The table lists the volume per atom, density and formation energy of 10 crystals of space group Cm. All values were calculated with PBEsol in VASP.

| crystal | volume per atom (Å³) | density (g/cm³) | formation energy (eV/atom) |
|---|---|---|---|
| Mg2ZrHfTi2O10 | 12.288 | 4.85 | -3.23 |
| Al3NiCu3 | 12.371 | 6.33 | -0.31 |
| Sc2TaNbO8 | 13.615 | 5.00 | -3.22 |
| CoPt6IrSi8 | 14.329 | 11.92 | -0.75 |
| Hf2TiVSi8 | 14.652 | 6.43 | -0.56 |
| Na4VInO6 | 14.868 | 3.29 | -1.92 |
| TaSi5Ge3C3 | 14.983 | 5.31 | 0.19 |
| HfIn2WO7 | 15.554 | 6.83 | -2.09 |
| Ga3AsP2 | 20.901 | 4.58 | -0.37 |
| In4BiSb3 | 35.439 | 6.05 | -0.03 |

In this set, the density and the formation energy seem to vary independently of each other. The highest density belongs to CoPt6IrSi8 (11.92 g/cm³), the lowest density to Na4VInO6 (3.29 g/cm³).